Formation energy and lattice parameter c of crystals with the rutile structure

Here are 12 crystals with the rutile structure, each with its formation energy and lattice parameter c. The numbers come from calculations with r2SCAN, run in VASP.

| crystal | formation energy (eV/atom) | c (Å) |
|---|---|---|
| CaCl2 | -2.72 | 4.17 |
| Li2O | -1.97 | 3.07 |
| Zr2N | -1.42 | 3.30 |
| Na2O | -1.34 | 3.64 |
| K2O | -1.12 | 4.21 |
| Cs2O | -1.05 | 4.38 |
| Rb2O | -1.03 | 4.40 |
| PbO2 | -1.00 | 3.41 |
| TiH2 | -0.33 | 3.03 |
| RuSe2 | -0.21 | 3.84 |
| PbSe2 | 0.03 | 4.19 |
| Ru2N | 0.38 | 2.80 |

There is no clear link between the formation energy and the lattice parameter c in these crystals.